## Ionisation energy and surface energy of films with (11-20) faces that contain nitrogen

For 9 films with (11-20) faces that contain nitrogen I ran r2SCAN calculations in GPAW 26.7.0 to get the ionisation energy and surface energy. The values are in the table.

| crystal | crystal structure | film | ionisation energy (eV) | surface energy (J/m²) |
|---|---|---|---|---|
| InAlN2(11-20) | R3m | 9.9 Å | 5.303 | 1.57 |
| V2SiS2N2(11-20) | P-6m2 | 6.0 Å | 5.664 | 1.49 |
| ZnGeN2(11-20) | R3m | 6.4 Å | 5.719 | 1.36 |
| ZnSiN2(11-20) | P3m1 | 9.1 Å | 5.181 | 1.16 |
| Al2InPN2(11-20) | P3m1 | 3.5 Å | 5.909 | 0.75 |
| CaCN2(11-20) | R-3m | 7.4 Å | 4.721 | 0.72 |
| AlBN2(11-20) | P3m1 | 5.7 Å | 5.273 | 0.70 |
| Al3AsPN(11-20) | P3m1 | 7.3 Å | 5.513 | 0.41 |
| NaCNO(11-20) | R3m | 3.5 Å | 6.894 | 0.23 |

I find no clear relation between the surface energy and the ionisation energy in this table. The ionisation energy runs from 4.721 eV for CaCN2(11-20) up to 6.894 eV for NaCNO(11-20).